### Computed band gap and density of selected crystals that contain lithium

Listed below are 7 crystals that contain lithium together with their band gap and density. All values were obtained from vdW-DF-cx calculations performed in SIESTA.

```
crystal     structure  band gap (eV)  density (g/cm³)
Cs2LiLaCl6      Fm-3m            4.7              3.4
LiBr         wurtzite            5.0              2.8
LiTaCu2Se4      P-42m            1.5              5.3
Li2InRh         F-43m            0.0              6.2
LiI         rock salt            4.4              4.1
LiZr4CuSb6      I-42m            0.0              7.2
NaLiNbO2         P3m1            0.0              4.0
```

A larger band gap goes, for most of the crystals, with a lower density. One case that departs from this is LiTaCu2Se4, whose band gap of 1.5 eV exceeds the 0.0 eV of NaLiNbO2, while its density of 5.3 g/cm³ is higher than the 4.0 g/cm³ of NaLiNbO2. Of the crystals listed, LiZr4CuSb6 has the highest density (7.2 g/cm³) and LiBr the lowest (2.8 g/cm³).